## Indium vacancies in crystals that contain phosphorus compared by maximum shift of a host atom, outward shift of the neighbours and maximum gap near the Fermi level

For 6 indium vacancies in crystals that contain phosphorus, the maximum shift of a host atom, outward shift of the neighbours and maximum gap near the Fermi level were calculated with LDA in VASP 6.6.1, and the results are collected below.

| crystal | crystal structure | defect | max. shift of a host atom (Å) | mean outward shift of neighbours (Å) | max. gap near the Fermi level (eV) |
|---|---|---|---|---|---|
| Al2In2As3P | R3m | In vacancy (next to 1 As and 3 P), cell of 31 atoms | 0.25 | -0.228 | 0.766 |
| AlIn6P7 | I-4m2 | In vacancy (site 2 of 3), cell of 27 atoms | 0.32 | -0.296 | 0.682 |
| GaIn2AsP2 | P3m1 | In vacancy (next to 4 P), cell of 23 atoms | 0.33 | -0.282 | 0.305 |
| GaInP2 | P3m1 | In vacancy (site 1 of 2), cell of 31 atoms | 0.35 | -0.292 | 0.512 |
| In3AsP2 | P3m1 | In vacancy (next to 3 As and 1 P), cell of 23 atoms | 0.38 | -0.365 | 0.240 |
| Al2In3AsP4 | R3m | In vacancy (next to 1 As and 3 P), cell of 29 atoms | 0.59 | -0.398 | 0.731 |

Among these crystals, the In vacancy in Al2In3AsP4 has the smallest outward shift of the neighbours, -0.398 Å, and the In vacancy in Al2In2As3P the largest, -0.228 Å. On the whole, the outward shift of the neighbours is smaller where the maximum shift of a host atom is larger, although the rule is not strict. The In vacancy in GaIn2AsP2 and the In vacancy in AlIn6P7 provide a counterexample. The maximum shift of a host atom of the In vacancy in GaIn2AsP2 is larger (0.33 Å against 0.32 Å), but the outward shift of the neighbours of the In vacancy in GaIn2AsP2 is larger (-0.282 Å against -0.296 Å).